### Density of states near the Fermi level, surface energy and work function of films with (001) faces

Using GPAW 26.7.0 at the PBEsol level, we obtained the density of states near the Fermi level, surface energy and work function of 17 films with (001) faces, as listed below.

```
crystal           crystal structure    film  DOS within 0.2 eV of the Fermi level (states/eV per atom)  surface energy (J/m²)  work function (eV)
Ti3CN2(001)                  I4/mmm   6.4 Å                                                       0.33                    1.4               2.968
TiCoSi(001)                    Pnma  10.2 Å                                                       1.05                    3.0               3.820
ZrVP(001)                      Pnma   3.9 Å                                                       1.07                    2.5               3.919
Ta(001)                         bcc  16.4 Å                                                       1.13                    2.8               3.919
W2Mo3(001)                     C2/m   8.1 Å                                                       0.92                    3.8               4.168
ScBi(001)                 rock salt  14.9 Å                                                       0.18                    0.6               4.218
Al2Cu3(001)                    C2/m  12.7 Å                                                       0.30                    1.7               4.284
CoReSi2(001)                   P2_1  14.0 Å                                                       0.61                    2.7               4.469
Ta2NbSi3Ge3(001)                 C2  13.3 Å                                                       0.52                    2.3               4.483
NbGaSi2(001)                   P2_1  15.0 Å                                                       0.38                    0.9               4.504
WGe2(001)                    I4/mmm  12.3 Å                                                       0.70                    1.8               4.506
Zn2C(001)                  P4_2/mnm   4.9 Å                                                       0.62                    1.7               4.534
Zn2Cu5(001)                    C2/m  11.6 Å                                                       0.34                    1.8               4.615
TaTeS(001)                    I-4m2  15.7 Å                                                       0.52                    0.4               4.747
Cu(001)                         fcc   5.3 Å                                                       0.32                    1.8               4.758
IrSi(001)                      Pnma  12.6 Å                                                       0.45                    2.5               4.881
Rh(001)                         fcc   5.7 Å                                                       1.52                    2.7               5.041
```

At 3.8 J/m², the surface energy of W2Mo3(001) is the highest in the table. That of TaTeS(001), 0.4 J/m², is the lowest. Across the table, surface energy and density of states near the Fermi level broadly rise together. Exceptions do occur. Cu(001) has a higher surface energy than TaTeS(001) (1.8 J/m² against 0.4 J/m²), yet its density of states near the Fermi level is lower (0.32 states/eV per atom against 0.52 states/eV per atom).